Crystals of space group P3m1 and their computed volume per atom and elastic constant C12

Below are volume per atom and elastic constant C12 of 19 crystals of space group P3m1. They come from SevenNet-l3i5 calculations run in SevenNet.

| crystal | volume per atom (Å³) | C12 (GPa) |
|---|---|---|
| HgPbTe2 | 42.415 | 18 |
| ZnPbTe2 | 37.049 | 20 |
| AlGaInSb3 | 32.272 | 25 |
| Al2InSb2As | 30.124 | 36 |
| HfGe3Sn4 | 29.928 | 41 |
| Cd6TeSe2S3 | 28.998 | 39 |
| MnCd4S5 | 25.414 | 48 |
| Mg2Mn2Te3Se | 24.765 | 63 |
| Zn2SeS | 21.980 | 50 |
| Be2Hg2SeS3 | 21.050 | 42 |
| NiPt4Ge5 | 17.440 | 100 |
| LuYBi2O6 | 14.563 | 122 |
| Ce2LuScO6 | 13.999 | 121 |
| TiAl2Mo3C2 | 13.621 | 109 |
| NbGeC2 | 13.406 | 118 |
| TiNbN2 | 12.876 | 169 |
| Zr4Ta3VC4N4 | 12.033 | 174 |
| ZrHfSiN3 | 10.607 | 130 |
| Ta2VCN2 | 10.383 | 233 |

On the whole, the elastic constant C12 drops as the volume per atom rises. The tendency does not hold for Mg2Mn2Te3Se and Be2Hg2SeS3. Mg2Mn2Te3Se has a larger volume per atom (24.765 Å³ vs. 21.050 Å³). Its elastic constant C12 is nonetheless higher (63 GPa vs. 42 GPa). A further exception is LuYBi2O6 compared with TiAl2Mo3C2. The volume per atom of LuYBi2O6 is larger: 14.563 Å³ versus 13.621 Å³. Its elastic constant C12 is still higher: 122 GPa versus 109 GPa. For the 4 crystals that contain nitrogen, the mean elastic constant C12 is 176 GPa. For the rest it is 63 GPa.